Let's look at 8 sheets that contain antimony. We use VASP with PBE+D4 to calculate their ionisation energy, electron affinity and band gap, and the table sums them up. The structures we start from come out of an earlier relaxation with PBE+D3(BJ), not with the method used here.

```
crystal	form	ionisation energy (eV)	electron affinity (eV)	band gap (eV)
Bi2Sb2Te3Se3	2 layers	4.989	4.6	0.4
Sb2Te3	2 layers	4.647	4.3	0.4
BiSbTe3	2 layers	4.790	4.3	0.4
BiSb3Te4Se2	single layer	4.989	4.3	0.7
Sb2Se3	2 layers	4.951	4.2	0.7
Bi3SbTe6	single layer	5.236	4.3	0.9
BiSbSe2I2	2 layers	5.691	4.3	1.4
BiSbS2I2	single layer	5.551	3.9	1.6
```

The table shows a clear tendency. Crystals whose ionisation energy is higher mostly have a band gap that is larger too. Take Bi2Sb2Te3Se3 and Sb2Se3. The ionisation energy of Bi2Sb2Te3Se3 is higher, 4.989 eV against 4.951 eV, but its band gap, 0.4 eV, is smaller than that of Sb2Se3, 0.7 eV. Averaging the band gap over the 5 crystals that contain tellurium gives 0.6 eV. Over the remaining crystals it gives 1.2 eV.